# Maximum gap near the Fermi level, maximum atomic spin moment and substitution energy across a set of silver-doped crystals

The table below collects the maximum gap near the Fermi level, maximum atomic spin moment and substitution energy of 8 silver-doped crystals, all of them calculated with PBEsol in the unnamed code.

| crystal | crystal structure | defect | max. gap near the Fermi level (eV) | max. spin moment of an atom (μB) | substitution energy (eV) |
|---|---|---|---|---|---|
| Si3N4 | P6_3/m | Ag-doped, cell of 42 atoms | 3.46 | 0.581 | 9.999 |
| LaAlO3 | R-3c | Ag-doped, cell of 40 atoms | 2.82 | 0.782 | 9.844 |
| Mg2GeO4 | spinel | Ag-doped, cell of 56 atoms | 1.67 | 0.418 | 6.728 |
| CaZnO2 | P3m1 | Ag-doped, cell of 48 atoms | 1.21 | 0.297 | 6.303 |
| GaN | zinc blende | Ag-doped, cell of 32 atoms | 0.99 | 0.366 | 5.664 |
| MgCN2 | R-3m | Ag-doped, cell of 64 atoms | 3.08 | 0.274 | 5.196 |
| MgSe | zinc blende | Ag-doped, cell of 54 atoms | 2.04 | 0.171 | 3.384 |
| HfPbO3 | R3c | Ag-doped, cell of 30 atoms | 2.81 | 0.158 | 3.307 |

Comparing the maximum atomic spin moment with the substitution energy, one finds that the two mostly rise together, a larger maximum atomic spin moment going with a higher substitution energy in most of the table. A departure from this tendency is seen for Ag-doped LaAlO3 and Ag-doped Si3N4. Of the two, Ag-doped LaAlO3 has the larger maximum atomic spin moment, 0.782 μB compared with 0.581 μB, whereas its substitution energy, 9.844 eV, is lower than the 9.999 eV of Ag-doped Si3N4. The energies of the defects, all of them neutral, are stated for atoms exchanged with the pure elements.